## Density, Debye temperature and lattice parameter a of crystals with the rock-salt structure

Calculated values only: density, Debye temperature and lattice parameter a of 8 crystals with the rock-salt structure, obtained with UPET 0.3.1 at the PET-OMat-S level.

| crystal | density (g/cm³) | elastic Debye temperature (K) | a (Å) |
|---|---|---|---|
| TaN | 15.0 | 337 | 4.42 |
| NaH | 1.4 | 481 | 4.83 |
| TaP | 10.9 | 341 | 5.06 |
| MgSe | 4.1 | 383 | 5.51 |
| SiSn | 5.4 | 214 | 5.66 |
| GeTe | 6.2 | 237 | 6.00 |
| SnTe | 6.2 | 191 | 6.40 |
| PbTe | 7.8 | 152 | 6.57 |

In general, the lattice parameter a falls as the Debye temperature rises, with a few departures. Not every pair fits. MgSe has 383 K for the Debye temperature and TaN has 337 K, but the lattice parameter a of MgSe (5.51 Å) is larger than that of TaN (4.42 Å). The 3 crystals that contain tellurium have a mean Debye temperature of 193 K. The others average 351 K.